### Debye temperature, effective electron mass and elastic constant C12 of crystals of three elements

Calculated Debye temperature, effective electron mass and elastic constant C12 of 15 crystals of three elements. Method r2SCAN+D4, program unnamed.

```
crystal   structure  elastic Debye temperature (K)  electron mass (mₑ)  C12 (GPa)
K4Br3Cl       Im-3m                         206.51                 0.4       6.35
Rb4Br3Cl      Im-3m                         174.55                 0.3       7.86
K3SI             R3                         151.68                 0.4       8.32
Li3SI            R3                         294.29                 0.4      12.74
CaMg2Bi2      P-3m1                         231.50                 0.3      26.47
H4NF         P6_3mc                         339.26                 0.6      29.30
In3AsP2       I-4m2                         282.94                 0.1      29.75
CaMg2Sb2      P-3m1                         301.29                 0.3      29.99
CaMg2As2      P-3m1                         401.96                 0.4      36.32
Ag3SI            R3                         154.75                 0.2      48.37
MgHg3S4        P3m1                         179.70                 0.1      52.70
CsS2O6         R-3m                         649.47                 0.3      61.30
CaMg2N2       P-3m1                         741.17                 0.2      66.01
AlGaS3          R3c                         463.58                 0.5      81.59
LuGaO3          R-3                         431.29                 0.3     172.88
```

Crystals with a higher Debye temperature mostly have a higher elastic constant C12. Against the trend, Li3SI has a higher Debye temperature than Ag3SI, 294.29 K against 154.75 K, while its elastic constant C12 of 12.74 GPa is lower than the 48.37 GPa of Ag3SI.

The tendency also fails for H4NF and MgHg3S4: with a higher Debye temperature than MgHg3S4 (339.26 K against 179.70 K), H4NF still has a lower elastic constant C12 (29.30 GPa against 52.70 GPa). LuGaO3 tops the table in elastic constant C12 with 172.88 GPa, and K4Br3Cl comes last with 6.35 GPa. Going down the group in CaMg2As2 36.32 GPa, CaMg2Sb2 29.99 GPa, CaMg2Bi2 26.47 GPa, elastic constant C12 falls at every step.